Crystals that contain zirconium: density and formation energy

Using SIESTA at the BLYP level, we have calculated the density and formation energy of 10 crystals that contain zirconium, and the table below sets them side by side. With BLYP, calculated volumes are usually a little larger than measured ones, and the densities are correspondingly a little too low.

| crystal | structure | density (g/cm³) | formation energy (eV/atom) |
|---|---|---|---|
| Zr2HfPb3O9 | Cmmm | 8.247 | −2.6608 |
| ZrHfPb2O6 | P4mm | 8.452 | −2.7641 |
| ZrTiPb2O6 | R3m | 7.499 | −2.6390 |
| ZrSnPb2O6 | P4mm | 7.770 | −2.0619 |
| Zr4HfNbN6 | Cm | 8.088 | −1.7819 |
| MgZrN2 | P3m1 | 4.454 | −1.6254 |
| ZrMn4Al8 | I4/mmm | 4.554 | −0.3606 |
| ZrV2H4 | I4_1/a | 5.363 | −0.3440 |
| Ba2ZrTiO6 | P4/mmm | 5.808 | −3.5142 |
| ZrHf3O8 | Amm2 | 8.822 | −3.7340 |

The density ranges from 4.454 g/cm³ for MgZrN2 up to 8.822 g/cm³ for ZrHf3O8. In most cases, a crystal with a higher density has a lower formation energy, though this should be read as a tendency rather than a strict rule. The tendency does not hold for Zr4HfNbN6 and Ba2ZrTiO6. With a higher density (8.088 g/cm³ against 5.808 g/cm³), Zr4HfNbN6 still has a higher formation energy (−1.7819 eV/atom against −3.5142 eV/atom).